This table covers 15 crystals that contain vanadium. Its columns give the density and mean nearest-neighbour distance. The numbers come from r2SCAN+D3(BJ) calculations run in VASP.

```
crystal    structure  density (g/cm³)  mean nearest-neighbour distance (Å)
VSe4            C2/c             5.15                                 2.34
Ti2VTe2S4       C2/m             4.54                                 2.43
VO4             C2/c             3.35                                 1.55
VP2S6             R3             2.70                                 2.07
V2ReWS8         Pmm2             5.84                                 2.35
Ta2VMoS8        Pmm2             5.71                                 2.41
VTe4            C2/c             6.44                                 2.69
VWMo2S8           Pm             5.30                                 2.38
VS2              R3m             3.81                                 2.33
VWMo2Te8          Pm             8.02                                 2.71
VMo3S8          Pmm2             4.68                                 2.38
VAgP2Se6          C2             4.98                                 2.30
VS4             C2/c             2.89                                 2.09
VReTe3S         P3m1             7.93                                 2.58
VMoS4           C2/m             4.37                                 2.35
```

Which crystal has the largest mean nearest-neighbour distance? The answer is VWMo2Te8, with 2.71 Å. The smallest mean nearest-neighbour distance is found for VO4, with 1.55 Å. A pattern appears when we sort by density. As the density becomes higher, the mean nearest-neighbour distance mostly becomes larger. Some crystals may break the pattern.

Not every crystal follows this trend. Compare V2ReWS8 with Ti2VTe2S4. V2ReWS8 has the higher density of the two, 5.84 g/cm³ against 4.54 g/cm³. Yet its mean nearest-neighbour distance is smaller, 2.35 Å against 2.43 Å. Here one element moves down its group: VO4 1.55 Å, VS4 2.09 Å, VSe4 2.34 Å, VTe4 2.69 Å. The mean nearest-neighbour distance becomes larger with every step.